# Summary of lattice parameter a, density of states near the Fermi level and formation energy across crystals of space group I4/mmm

Below are lattice parameter a, density of states near the Fermi level and formation energy of 13 crystals of space group I4/mmm. All values come from mBEEF calculations run in VASP 6.6.1.

```json
[
  {"crystal": "Ti2RuMo2", "a (Å)": 3.0957, "DOS within 0.2 eV of the Fermi level (states/eV per atom)": 0.46, "formation energy (eV/atom)": -0.4757},
  {"crystal": "AlAu2", "a (Å)": 3.3171, "DOS within 0.2 eV of the Fermi level (states/eV per atom)": 0.23, "formation energy (eV/atom)": -0.4754},
  {"crystal": "NbAl3", "a (Å)": 3.8159, "DOS within 0.2 eV of the Fermi level (states/eV per atom)": 0.13, "formation energy (eV/atom)": -0.4715},
  {"crystal": "TiAl3", "a (Å)": 3.8185, "DOS within 0.2 eV of the Fermi level (states/eV per atom)": 0.43, "formation energy (eV/atom)": -0.4183},
  {"crystal": "TaAl3", "a (Å)": 3.8140, "DOS within 0.2 eV of the Fermi level (states/eV per atom)": 0.15, "formation energy (eV/atom)": -0.3447},
  {"crystal": "InAu2", "a (Å)": 3.6817, "DOS within 0.2 eV of the Fermi level (states/eV per atom)": 0.31, "formation energy (eV/atom)": -0.2065},
  {"crystal": "Ta3Mo2", "a (Å)": 3.1952, "DOS within 0.2 eV of the Fermi level (states/eV per atom)": 0.82, "formation energy (eV/atom)": -0.1778},
  {"crystal": "Au2Sn", "a (Å)": 3.7698, "DOS within 0.2 eV of the Fermi level (states/eV per atom)": 0.28, "formation energy (eV/atom)": -0.1382},
  {"crystal": "Al3W", "a (Å)": 3.7954, "DOS within 0.2 eV of the Fermi level (states/eV per atom)": 0.68, "formation energy (eV/atom)": -0.1226},
  {"crystal": "Ta3W2", "a (Å)": 3.1977, "DOS within 0.2 eV of the Fermi level (states/eV per atom)": 0.82, "formation energy (eV/atom)": -0.0941},
  {"crystal": "TaNb6", "a (Å)": 3.2665, "DOS within 0.2 eV of the Fermi level (states/eV per atom)": 1.48, "formation energy (eV/atom)": -0.0050},
  {"crystal": "Ta3Nb2", "a (Å)": 3.2654, "DOS within 0.2 eV of the Fermi level (states/eV per atom)": 1.42, "formation energy (eV/atom)": 0.0007},
  {"crystal": "Ti2Ta3", "a (Å)": 3.2759, "DOS within 0.2 eV of the Fermi level (states/eV per atom)": 1.80, "formation energy (eV/atom)": 0.1059}
]
```

The density of states near the Fermi level spans 0.13 states/eV per atom (NbAl3) to 1.80 states/eV per atom (Ti2Ta3). Crystals with a higher formation energy mostly have a higher density of states near the Fermi level. TaAl3 and Ti2RuMo2 run against this: TaAl3 has the higher formation energy (-0.3447 eV/atom against -0.4757 eV/atom), yet its density of states near the Fermi level is lower, 0.15 states/eV per atom against 0.46 states/eV per atom. The mean density of states near the Fermi level is 1.08 states/eV per atom among the 6 crystals that contain tantalum and 0.36 states/eV per atom among the rest.